Below are minimum direct gap and electron affinity for 9 films with (110) faces. All numbers come from revTPSS calculations run in VASP 6.6.1. Before these calculations, all structures had been relaxed using PBE.

| crystal | crystal structure | film | minimum direct gap (eV) | electron affinity (eV) |
|---|---|---|---|---|
| BaSrCl2F2(110) | Imma | 4.3 Å | 5.990 | 1.62 |
| MgCO3(110) | Pnma | 7.0 Å | 4.129 | 2.41 |
| BN(110) | zinc blende | 5.1 Å | 3.454 | 3.83 |
| SiGe(110) | zinc blende | 4.0 Å, H-capped | 2.202 | 2.90 |
| PbSe(110) | rock salt | 4.4 Å | 1.875 | 3.13 |
| AlAs(110) | zinc blende | 22.3 Å | 1.593 | 4.40 |
| InP(110) | zinc blende | 12.6 Å | 1.129 | 4.06 |
| HfC(110) | zinc blende | 3.6 Å | 0.864 | 2.98 |
| MgSnP2(110) | I-42d | 6.3 Å | 0.749 | 4.69 |

A larger electron affinity tends to come with a smaller minimum direct gap in this set. Not every pair fits. BN(110) has 3.83 eV for the electron affinity and HfC(110) has 2.98 eV, but the minimum direct gap of BN(110) (3.454 eV) is larger than that of HfC(110) (0.864 eV). Between BaSrCl2F2(110) (1.62 eV) and MgSnP2(110) (4.69 eV) lies the whole spread of electron affinity in this table.